## Computed minimum direct gap, formation energy and density of selected crystals of space group P3m1

Each row of the table is one of 8 crystals of space group P3m1. The columns give the minimum direct gap, formation energy and density. All entries were obtained with r2SCAN-L in VASP 6.6.1.

| crystal | minimum direct gap (eV) | formation energy (eV/atom) | density (g/cm³) |
|---|---|---|---|
| Al2GaAs3 | 1.4 | −0.5428 | 4.22 |
| MgZrN2 | 3.1 | −1.4802 | 4.71 |
| MgTiN2 | 1.9 | −1.3885 | 3.82 |
| MgHfN2 | 3.5 | −1.5680 | 7.77 |
| Al2InAs3 | 1.1 | −0.4922 | 4.41 |
| Al2BAs3 | 0.6 | −0.2342 | 4.03 |
| Zr2HfSiC4 | 1.4 | −0.2953 | 6.13 |
| Cd3TeS2 | 0.2 | −0.6572 | 5.10 |

The formation energy ranges from −1.5680 eV/atom for MgHfN2 to −0.2342 eV/atom for Al2BAs3. Where the minimum direct gap is larger, the formation energy is mostly lower. Compare Zr2HfSiC4 with Cd3TeS2. Zr2HfSiC4 has the larger minimum direct gap of the two, 1.4 eV against 0.2 eV. Its formation energy is still higher, −0.2953 eV/atom against −0.6572 eV/atom. This pair is an exception. Down the group, the formation energy falls steadily: MgTiN2 −1.3885 eV/atom, MgZrN2 −1.4802 eV/atom, MgHfN2 −1.5680 eV/atom. Split the table into the 3 crystals that contain magnesium and the others. The mean formation energy is −1.4789 eV/atom in the first group. It is −0.4443 eV/atom in the second.